### Calculated maximum shift of a host atom, outward shift of the neighbours and gap between filled and empty levels of point defects in crystals that contain sulfur

This table gives calculated maximum shift of a host atom, outward shift of the neighbours and gap between filled and empty levels for 12 point defects in crystals that contain sulfur. The method is PBE, and the program is GPAW.

| crystal | crystal structure | defect | max. shift of a host atom (Å) | mean outward shift of neighbours (Å) | gap between filled and empty levels (eV) |
|---|---|---|---|---|---|
| Ge7Te4SeS2 | Cm | Te vacancy (site 4 of 4), cell of 41 atoms | 1.0 | -0.2 | 0.3 |
| Zn2SeS | P-4m2 | S vacancy, −1% biaxial strain in the (001) plane, cell of 31 atoms | 0.7 | -0.1 | 1.9 |
| CsRbGa2S4 | C2 | Rb-on-Cs antisite, cell of 32 atoms | 0.1 | 0.0 | 2.9 |
| Sn2Pb3SeS4 | Cm | Sn-on-Pb antisite (site 3 of 3), cell of 30 atoms | 0.1 | 0.0 | 0.2 |
| WMoS4 | – | W-on-Mo antisite, sheet, cell of 36 atoms | 0.0 | 0.0 | 1.7 |
| GeS2 | I-42d | S-on-Ge antisite, cell of 24 atoms | 0.5 | 0.0 | 0.9 |
| SrCaTeS | R3m | S vacancy, cell of 27 atoms | 0.1 | 0.0 | 0.3 |
| GaS | – | Ga vacancy, sheet, cell of 35 atoms | 0.8 | 0.1 | 0.0 |
| NbTl3Se2S2 | Fmm2 | S vacancy, cell of 31 atoms | 0.4 | 0.1 | 0.3 |
| OsS2 | Pa-3 | S-on-Os antisite, cell of 24 atoms | 0.1 | 0.1 | 0.0 |
| Au2S | Pn-3m | Au-on-S antisite, cell of 24 atoms | 0.3 | 0.3 | 0.0 |
| Zn2HgS3 | P6_3mc | Hg-on-S antisite (next to 4 Zn), cell of 36 atoms | 0.3 | 0.3 | 0.0 |

Of all entries, the Te vacancy in Ge7Te4SeS2 shows the largest maximum shift of a host atom and the W-on-Mo antisite in WMoS4 the smallest maximum shift of a host atom. For these crystals, the maximum shift of a host atom and the outward shift of the neighbours appear unrelated.